**Calculated defect formation energy, maximum shift of a host atom and outward shift of the neighbours of titanium vacancies**

All entries in the table below, the defect formation energy, maximum shift of a host atom and outward shift of the neighbours of 10 titanium vacancies, are results of calculations with SevenNet-0 performed in SevenNet.

```
crystal     crystal structure                                      defect  defect formation energy (eV)  max. shift of a host atom (Å)  mean outward shift of neighbours (Å)
ZrTiSi4                  Amm2                Ti vacancy, cell of 29 atoms                         2.938                          0.162                                −0.075
TiNbCo4                 F-43m                Ti vacancy, cell of 23 atoms                         2.716                          0.254                                −0.035
Ti5Ge3               P6_3/mcm  Ti vacancy (8-fold site), cell of 31 atoms                         1.833                          0.064                                −0.047
TiNbH4                   R-3m                Ti vacancy, cell of 23 atoms                         2.079                          0.026                                 0.001
Ti4AlInN2               P-6m2  Ti vacancy (site 1 of 2), cell of 31 atoms                         3.310                          0.094                                 0.079
TiRuO4                P-42_1m                Ti vacancy, cell of 23 atoms                         8.925                          0.299                                 0.205
BaSrTi2O6                I4mm                Ti vacancy, cell of 29 atoms                        14.041                          0.354                                 0.149
TiO2                   P6_422                Ti vacancy, cell of 26 atoms                         4.429                          1.107                                 0.020
ZrHfTi2Si8                 Pm  Ti vacancy (site 2 of 2), cell of 23 atoms                         2.949                          0.214                                −0.056
TiAl2                I4_1/amd                Ti vacancy, cell of 23 atoms                         1.802                          0.089                                −0.025
```

In this set, no crystal exceeds the Ti vacancy in TiO2 in maximum shift of a host atom (1.107 Å), and none falls below the Ti vacancy in TiNbH4 (0.026 Å). Crystals with a higher defect formation energy mostly show a larger maximum shift of a host atom too, even if a few do not follow this pattern. Compare the Ti vacancy in Ti4AlInN2 with the Ti vacancy in TiNbCo4. Although the Ti vacancy in Ti4AlInN2 has the higher defect formation energy (3.310 eV versus 2.716 eV), its maximum shift of a host atom of 0.094 Å is smaller than that of the Ti vacancy in TiNbCo4, which is 0.254 Å. For the Ti vacancy in TiNbH4 and the Ti vacancy in TiAl2, the defect formation energy values are 2.079 eV and 1.802 eV, respectively, so the Ti vacancy in TiNbH4 has the higher defect formation energy. Its maximum shift of a host atom of 0.026 Å is nevertheless smaller than the 0.089 Å of the Ti vacancy in TiAl2, which again goes against the tendency. Here the defects carry no charge, and their energies assume that atoms are exchanged with the pure elements.